## Volume per atom, formation energy and density of crystals of space group C2/m from calculation

The volume per atom, formation energy and density in this table belong to 9 crystals of space group C2/m and result from calculations with PBEsol in VASP. Unlike the other columns, the mean atomic mass comes from the chemical formula, not from a calculation.

| crystal | volume per atom (Å³) | mean atomic mass (u) | formation energy (eV/atom) | density (g/cm³) |
|---|---|---|---|---|
| CoRu3 | 12.53 | 91 | 0.07 | 11.995 |
| CdPb3Te4 | 31.76 | 156 | -0.34 | 8.132 |
| Sn4TeSe2S | 26.70 | 99 | -0.39 | 6.161 |
| Al4Ir3 | 16.76 | 98 | -0.45 | 9.692 |
| Pd4SiGe | 15.62 | 88 | -0.56 | 9.325 |
| Ta2Nb2V3N7 | 9.75 | 57 | -1.17 | 9.717 |
| ZrTa5N6 | 10.69 | 90 | -1.22 | 13.985 |
| ZrHf5N6 | 11.40 | 89 | -1.98 | 12.958 |
| Ca2AgO3 | 13.28 | 39 | -2.09 | 4.919 |

In general, a higher formation energy goes with a higher mean atomic mass in this table. CoRu3 and Sn4TeSe2S go against the tendency. The formation energy of CoRu3 is higher (0.07 eV/atom, compared with -0.39 eV/atom), and still its mean atomic mass is lower: 91 u compared with 99 u. Pd4SiGe and ZrTa5N6 also break the trend: Pd4SiGe has the higher formation energy (-0.56 eV/atom against -1.22 eV/atom), yet its mean atomic mass is lower (88 u against 90 u). CoRu3 has the highest formation energy in the table, 0.07 eV/atom, and Ca2AgO3 has the lowest, -2.09 eV/atom.